### Defect formation energy, gap between filled and empty levels and maximum shift of a host atom of point defects in crystals that contain molybdenum

Here we collect the defect formation energy, gap between filled and empty levels and maximum shift of a host atom of 16 point defects in crystals that contain molybdenum. Every value was calculated with r2SCAN+D3(BJ), using VASP.

| crystal | crystal structure | defect | defect formation energy (eV) | gap between filled and empty levels (eV) | max. shift of a host atom (Å) |
|---|---|---|---|---|---|
| Mo4Se3S5 | Cm | Se-on-S antisite (site 4 of 5), cell of 24 atoms | 0.439 | 0.939 | 0.03 |
| WMoTeSe3 | P3m1 | Se vacancy (site 1 of 3), cell of 23 atoms | 3.611 | 0.417 | 0.09 |
| Mo2SeS3 | P-3m1 | S vacancy (site 1 of 3), cell of 35 atoms | 3.401 | 0.018 | 0.09 |
| W3MoSe5S3 | P3m1 | Se vacancy (site 5 of 5), cell of 35 atoms | 2.982 | 0.453 | 0.10 |
| W2Mo2Se7S | P3m1 | Se-on-W antisite (next to 6 Se), cell of 36 atoms | 5.120 | 0.000 | 0.18 |
| Mo4Te3S5 | Cm | S vacancy (site 5 of 5), cell of 23 atoms | 3.447 | 0.000 | 0.12 |
| Mo2TeS3 | P3m1 | S interstitial, cell of 25 atoms | 1.407 | 0.000 | 1.31 |
| WMoSe4 | Pmmn | W-on-Mo antisite, cell of 24 atoms | 0.422 | 1.030 | 0.01 |
| Mo4Te2Se3S3 | Pm | Se vacancy (site 2 of 3), cell of 23 atoms | 3.215 | 0.123 | 0.07 |
| W3MoS8 | Pmm2 | W vacancy (site 2 of 3), cell of 23 atoms | 6.610 | 0.000 | 0.10 |
| Mo4Se5S3 | Cm | Se-on-Mo antisite (site 4 of 4), cell of 24 atoms | 5.912 | 0.000 | 0.24 |
| Mo4Se7S | Pm | S-on-Se antisite (site 4 of 7), cell of 24 atoms | -0.439 | 0.913 | 0.02 |
| WMo3Se4S4 | P3m1 | Mo vacancy (site 1 of 3), cell of 35 atoms | 6.080 | 0.000 | 0.18 |
| Mo2TeSeS2 | P3m1 | S vacancy (site 2 of 2), cell of 23 atoms | 3.736 | 0.035 | 0.05 |
| WMoTeS3 | P3m1 | Mo-on-W antisite, cell of 24 atoms | -0.262 | 0.497 | 0.01 |
| WMo3S8 | Pmm2 | W-on-Mo antisite (site 2 of 3), cell of 24 atoms | 0.201 | 0.978 | 0.01 |

If you sort the crystals by gap between filled and empty levels, the maximum shift of a host atom generally falls as you go, if not at every single step. Not every crystal fits, though. The Se vacancy in W3MoSe5S3 has a larger gap between filled and empty levels than the S vacancy in Mo2TeSeS2 (0.453 eV against 0.035 eV), yet a larger maximum shift of a host atom (0.10 Å against 0.05 Å). The defect energies are for neutral defects, with atoms exchanged with the pure elements.